Here are work function, density of states near the Fermi level and mean nearest-neighbour distance for 10 films with (100) faces. The calculations used r2SCAN and were carried out in the unnamed plane-wave code.

| crystal | crystal structure | film | work function (eV) | DOS within 0.2 eV of the Fermi level (states/eV per atom) | mean nearest-neighbour distance (Å) |
|---|---|---|---|---|---|
| VNi3(100) | I4/mmm | 3.5 Å | 4.864 | 1.5 | 2.34 |
| Ca2CuO3(100) | Immm | 9.7 Å | 3.101 | 0.2 | 2.01 |
| LaTiO3(100) | Pnma | 5.6 Å | 2.566 | 0.5 | 2.01 |
| Al3NiRu(100) | I4mm | 9.2 Å | 4.023 | 0.4 | 2.46 |
| V8N(100) | P4_2/mnm | 12.9 Å | 4.767 | 1.0 | 2.20 |
| Al4Cu3(100) | C2/m | 4.3 Å | 4.416 | 0.3 | 2.56 |
| Ni4Mo(100) | I4/m | 5.7 Å | 4.856 | 1.3 | 2.40 |
| KNi2Se2(100) | I4/mmm | 5.8 Å | 3.818 | 1.1 | 2.48 |
| YScSb(100) | P4/nmm | 10.7 Å | 3.550 | 1.1 | 3.06 |
| LaMg2Zn2(100) | I4/mmm | 6.5 Å | 3.291 | 0.8 | 2.74 |

No clear trend links density of states near the Fermi level and mean nearest-neighbour distance in these data.